Values of maximum atomic spin moment and density for crystals that contain hafnium

Listed below are 7 crystals that contain hafnium with their maximum atomic spin moment and density. All values were computed with rVV10 using the unnamed plane-wave code.

```
crystal             max. spin moment of an atom (μB)  density (g/cm³)
HfCuGe2O5 (P3m1)                                 0.1            5.766
HfMoTe2Se2 (P2/m)                                0.5            7.360
HfVPd3S10 (Cm)                                   0.7            4.912
Hf3VS8 (P-3m1)                                   1.1            5.404
Sr2HfRuO6 (P4/mmm)                               1.1            6.756
ZrHfV2Se8 (C2/m)                                 1.3            5.917
ZrHf2VSe8 (P-3m1)                                1.3            6.357
```

The density is highest for HfMoTe2Se2 and lowest for HfVPd3S10, at 7.360 g/cm³ and 4.912 g/cm³ respectively. No clear relation between density and maximum atomic spin moment appears in this table.